# Calculated maximum gap near the Fermi level, defect formation energy and maximum atomic spin moment of zinc vacancies in crystals that contain oxygen

For 12 zinc vacancies in crystals that contain oxygen, I calculated the maximum gap near the Fermi level, defect formation energy and maximum atomic spin moment with PBE, using Quantum ESPRESSO 7.5. The values are collected below.

```
crystal,crystal structure,defect,max. gap near the Fermi level (eV),defect formation energy (eV),max. spin moment of an atom (μB)
ZnAl2O4,spinel,"Zn vacancy, cell of 27 atoms",3.7,6.078,0.379
ZnSnO3,R-3,"Zn vacancy, cell of 39 atoms",1.5,5.949,0.172
Mg3Zn2O5,C2/m,"Zn vacancy, cell of 29 atoms",2.8,4.438,0.224
MgZnCdO3,P3m1,"Zn vacancy, cell of 23 atoms",0.8,5.229,0.359
Mg4ZnO5,R-3m,"Zn vacancy, cell of 39 atoms",3.5,5.170,0.224
MgZn2O3,Cm,"Zn vacancy (site 1 of 4), cell of 23 atoms",1.6,5.460,0.368
MgZn4O5,R3m,"Zn vacancy (site 1 of 4), cell of 29 atoms",1.1,5.373,0.351
MgZnO2,P3m1,"Zn vacancy, −1% biaxial strain in the (0001) plane, cell of 35 atoms",2.0,5.542,0.282
MgZn3O4,Pm,"Zn vacancy (site 3 of 3), cell of 31 atoms",1.5,5.560,0.254
Zn2Al3GaO8,R-3m,"Zn vacancy, cell of 27 atoms",3.2,6.090,0.415
MgZnSn2O6,R3,"Zn vacancy, cell of 39 atoms",2.0,6.021,0.277
Mg3ZnO4,R-3m,"Zn vacancy, cell of 31 atoms",3.4,5.166,0.223
```

The maximum gap near the Fermi level ranges from 0.8 eV for the Zn vacancy in MgZnCdO3 to 3.7 eV for the Zn vacancy in ZnAl2O4. Within this table, knowing the defect formation energy of a crystal tells one little about its maximum gap near the Fermi level. Although the defect formation energy is almost identical for the Zn vacancy in MgZnCdO3 (5.229 eV) and the Zn vacancy in Mg3ZnO4 (5.166 eV), the maximum gap near the Fermi level differs markedly: 0.8 eV against 3.4 eV.

These are neutral defects. Their energies correspond to atoms being exchanged with the pure elements.